## Table of volume per atom and density for crystals that contain scandium

For 9 crystals that contain scandium, the volume per atom and density were calculated with PET-OMat-S in UPET. The results follow. Mean atomic masses are taken from the formulas, not from the calculations.

| crystal | volume per atom (Å³) | mean atomic mass (u) | density (g/cm³) |
|---|---|---|---|
| ScAl2BN4 (P-42m) | 10.278 | 21 | 3.348 |
| ScAlO3 (I4/mcm) | 9.624 | 24 | 4.139 |
| ScVO4 (I4_1/amd) | 12.186 | 27 | 3.631 |
| Sc2CrFeO6 (R3) | 11.117 | 29 | 4.388 |
| Sc2AlGaN4 (P2/m) | 10.324 | 30 | 4.878 |
| YScAl2N4 (P4mm) | 11.212 | 30 | 4.514 |
| YScAl8In2N12 (Cm) | 12.172 | 31 | 4.248 |
| ScGaO3 (C2/m) | 12.187 | 33 | 4.433 |
| ScInCu2O4 (P-3m1) | 13.636 | 44 | 5.341 |

A higher mean atomic mass generally goes with a higher density. The trend does not hold for ScGaO3 against Sc2AlGaN4. Although ScGaO3 has a higher mean atomic mass, 33 u compared with 30 u, its density of 4.433 g/cm³ is lower than the 4.878 g/cm³ of Sc2AlGaN4.

The volume per atom of ScGaO3 is 12.187 Å³, that of Sc2AlGaN4 is 10.324 Å³. Since density is mean atomic mass over volume per atom, the larger volume makes ScGaO3 less dense than Sc2AlGaN4, despite its heavier atoms. ScInCu2O4 shows the highest density of the set, 5.341 g/cm³, and ScAl2BN4 the lowest, 3.348 g/cm³.